This entry covers 12 point defects in crystals that contain strontium. Their distance to the site's neighbours and density of states near the Fermi level were calculated with PBEsol, using VASP.

| crystal | crystal structure | defect | mean distance to neighbours (Å) | DOS within 0.4 eV of the Fermi level (states/eV per atom) |
|---|---|---|---|---|
| BaSrPt2As2 | P-3m1 | Lu-doped, cell of 24 atoms | 3.29 | 0.47 |
| SrCuH3 | cubic perovskite | Pt-doped, cell of 40 atoms | 1.89 | 0.07 |
| SrAg2 | Imma | Zr-doped, cell of 24 atoms | 3.41 | 0.56 |
| SrSnP | P4/nmm | 12.5% Sb | 2.46 | 0.27 |
| SrSi2 | CdI2 type | Sb-doped, cell of 27 atoms | 2.65 | 0.26 |
| SrAuSi3 | I4mm | Al-doped, cell of 25 atoms | 2.59 | 0.28 |
| SrYPb6 | Fm-3m | Ag-doped, cell of 32 atoms | 3.37 | 0.43 |
| Sr2TiNbO6 | I4/m | La-doped, cell of 30 atoms | 2.77 | 0.25 |
| SrPt2 | cubic Laves | Y-doped, cell of 24 atoms | 3.21 | 0.58 |
| SrGa4 | I4/mmm | 2.78% Cd | 2.70 | 0.27 |
| SrPd5 | P6/mmm | 16.7% La | 3.31 | 0.82 |
| SrAl4 | I4/mmm | Y-doped, cell of 25 atoms | 3.43 | 0.35 |

Where the distance to the site's neighbours is larger, the density of states near the Fermi level is mostly higher too. Y-doped SrAl4 and Y-doped SrPt2 do not fit the tendency. The distance to the site's neighbours is 3.43 Å for Y-doped SrAl4 and 3.21 Å for Y-doped SrPt2. The density of states near the Fermi level is 0.35 states/eV per atom for Y-doped SrAl4 and 0.58 states/eV per atom for Y-doped SrPt2, so the density of states near the Fermi level of Y-doped SrAl4 is lower. The distance to the site's neighbours hardly separates Ag-doped SrYPb6 (3.37 Å) from SrPd5 with 16.7% La (3.31 Å). The density of states near the Fermi level does, with 0.43 states/eV per atom against 0.82 states/eV per atom.